The table below listed the ionisation energy, band gap and electron affinity of 8 films with (001) faces that contain sulfur, all calculated with HSE06 in VASP 6.6.1. The calculations started from structures that had been relaxed with PBEsol.

| crystal | crystal structure | film | ionisation energy (eV) | band gap (eV) | electron affinity (eV) |
|---|---|---|---|---|---|
| Ge3Sn3S4O8(001) | – | 8 Å, S at the surface | 6.9 | 1.375 | 5.6 |
| TaCuS3(001) | Pnma | 17.5 Å | 6.2 | 1.213 | 5.0 |
| Zn3W3S4O8(001) | – | 7 Å, S at the surface | 7.5 | 2.768 | 4.7 |
| Ti3SO5(001) | – | 14 Å, S at the surface | 7.9 | 3.143 | 4.7 |
| Ti2SO3(001) | – | 9 Å, S at the surface | 7.9 | 3.183 | 4.7 |
| PtSnS(001) | P2_13 | 9.2 Å | 5.5 | 1.128 | 4.4 |
| CdS(001) | rock salt | 5.4 Å | 5.8 | 1.899 | 3.9 |
| PbS(001) | rock salt | 14.8 Å | 4.6 | 1.239 | 3.4 |

The table showed a tendency for the band gap to be larger in crystals whose ionisation energy was higher. One exception was Ge3Sn3S4O8(001). Its ionisation energy of 6.9 eV was higher than the 5.8 eV of CdS(001), but its band gap of 1.375 eV was smaller than the 1.899 eV of CdS(001). Averaged over the 4 crystals that contain oxygen, the ionisation energy was 7.6 eV. The remaining crystals averaged 5.5 eV.